The rows hold 13 crystals of space group Cmcm. Their electron mean free path at 300 K, Drude plasma energy, phonon-limited resistivity at 300 K and mean nearest-neighbour distance are calculated values, obtained with r2SCAN in the unnamed code.

\begin{tabular}{lrrrr}
\hline
crystal & electron mean free path at 300 K (nm) & Drude plasma energy (eV) & resistivity from phonons at 300 K (μΩ cm) & mean nearest-neighbour distance (Å) \\
\hline
TiGe & 6 & 2.813 & 40.3 & 2.560 \\
TaSi2 & 5 & 4.603 & 32.6 & 2.514 \\
YGe & 7 & 3.874 & 28.8 & 2.829 \\
Ir2W & 7 & 4.420 & 21.6 & 2.700 \\
TiSi2 & 14 & 3.311 & 17.3 & 2.489 \\
ZrSi2 & 15 & 3.752 & 16.9 & 2.571 \\
TiB & 7 & 4.731 & 15.1 & 2.085 \\
WB & 6 & 7.478 & 13.1 & 2.093 \\
TaB & 18 & 5.167 & 9.1 & 2.142 \\
AlAg2 & 16 & 7.550 & 6.6 & 2.781 \\
InAg2 & 17 & 7.939 & 6.3 & 2.932 \\
AlCu2 & 19 & 7.844 & 4.7 & 2.527 \\
Cu2Pt & 36 & 5.663 & 3.4 & 2.592 \\
\hline
\end{tabular}

No crystal in the table exceeds Cu2Pt in electron mean free path at 300 K, at 36 nm. None falls below TaSi2, at 5 nm. Sort the rows by phonon-limited resistivity at 300 K, and the electron mean free path at 300 K mostly falls. TiSi2 breaks the tendency. With 17.3 μΩ cm, its phonon-limited resistivity at 300 K is higher than the 13.1 μΩ cm of WB. Its electron mean free path at 300 K of 14 nm is longer than the 6 nm of WB.